The table lists density of states near the Fermi level and change in volume per atom for 8 point defects in crystals that contain tellurium, calculated with rev-vdW-DF2 in VASP 6.6.1.

```
crystal	crystal structure	defect	DOS within 0.4 eV of the Fermi level (states/eV per atom)	change in volume (%)
ZrHfTe2Se2	P-3m1	In-doped, cell of 24 atoms	0.3	2.397
Sn2TeS3	P3m1	Cl-doped, cell of 24 atoms	0.4	1.426
WMoTe3Se	Pm	16.7% Bi	0.4	-0.035
CrTe2	P-3m1	Br-doped, cell of 27 atoms	0.5	0.182
NbWTe2S2	P-6m2	12.5% P	0.6	-0.974
NiPtTe2	R3m	14.3% Fe, +1% biaxial strain in the (0001) plane	0.6	0.169
Pt2TeSe3	P3m1	25% Fe	0.6	-1.702
TaNbTe2SeS	P3m1	N-doped, cell of 36 atoms	0.7	-0.578
```

The largest change in volume per atom in the table belongs to In-doped ZrHfTe2Se2 (2.397 %), the smallest to Pt2TeSe3 with 25% Fe (-1.702 %). Crystals with a higher density of states near the Fermi level mostly have a smaller change in volume per atom. N-doped TaNbTe2SeS and Pt2TeSe3 with 25% Fe deviate from this tendency. N-doped TaNbTe2SeS has the higher density of states near the Fermi level of the two (0.7 states/eV per atom against 0.6 states/eV per atom), yet its change in volume per atom is larger than that of Pt2TeSe3 with 25% Fe (-0.578 % against -1.702 %).